Using UPET with PET-OMat-S, we computed the bulk modulus, minimum optical phonon frequency and elastic constant C33 of 13 crystals of space group P4/mmm. The table gives the values.

| crystal | bulk modulus (GPa) | min. optical phonon at Γ (cm⁻¹) | C33 (GPa) |
|---|---|---|---|
| ReW2O9 | 223.4 | 49.24 | 597.48 |
| Ta2VMoSi8 | 180.1 | 84.41 | 382.42 |
| AlGa4Co5 | 171.8 | 79.08 | 215.63 |
| ZnFeCo2 | 165.8 | 179.14 | 199.70 |
| Ti2NiW | 163.8 | 141.46 | 247.16 |
| Ti6AlGaC2 | 149.7 | 148.66 | 298.82 |
| InFe2Co | 135.0 | 76.31 | 195.49 |
| Ba2NbInO6 | 129.8 | -219.81 | 193.84 |
| NaVSO2 | 116.6 | -395.98 | 173.67 |
| Ti2TaAl12Mo | 115.3 | 72.67 | 236.22 |
| TiAlAg2 | 102.3 | 82.30 | 113.76 |
| K3Bi2SbO9 | 83.3 | 61.13 | 208.07 |
| Y2ZnPdSn4 | 64.5 | 43.06 | 95.66 |

The bulk modulus ranged from 64.5 GPa for Y2ZnPdSn4 to 223.4 GPa for ReW2O9. Crystals with a higher bulk modulus mostly had a higher elastic constant C33 as well, though not in every case.

Comparing AlGa4Co5 with Ti6AlGaC2 gave an exception. AlGa4Co5 had a higher bulk modulus, 171.8 GPa against 149.7 GPa, and still an elastic constant C33 that was lower, 215.63 GPa against 298.82 GPa. The trend also failed for ZnFeCo2 and Ti2TaAl12Mo. Although ZnFeCo2 had a higher bulk modulus than Ti2TaAl12Mo (165.8 GPa vs. 115.3 GPa), the elastic constant C33 of ZnFeCo2 (199.70 GPa) was lower than that of Ti2TaAl12Mo (236.22 GPa). The table gave imaginary frequencies with a minus sign. Where these occurred, the structure in this form was not stable.